# Computed values of density and formation energy across crystals that contain thallium

Listed below are 11 crystals that contain thallium together with their density and formation energy. Each value is the result of an LDA calculation performed in SIESTA 5.4.2.

```
crystal    structure  density (g/cm³)  formation energy (eV/atom)
Tl4GeC2          R3m              9.9                       1.238
Zr3Tl          Pm-3n              9.3                      −0.212
BaSrTl4O4       P2/m              9.0                      −1.714
TlAgI2        P4/mmm              8.1                      −0.519
TlCu2S2       I4/mmm              7.4                      −0.341
GaTlTeSe    P4_2/mcm              7.4                      −0.427
TiTlSeO         Pmm2              6.7                      −1.450
Sc3TlC         Pm-3m              6.6                      −0.757
GaTlAsP          R3m              6.4                      −0.012
LiTlI2        P4/mmm              6.3                      −1.147
TlH3       ReO3 type              5.9                       0.349
```

The highest density in the table belongs to Tl4GeC2 (9.9 g/cm³), the lowest to TlH3 (5.9 g/cm³). In this table, the formation energy shows no clear dependence on the density.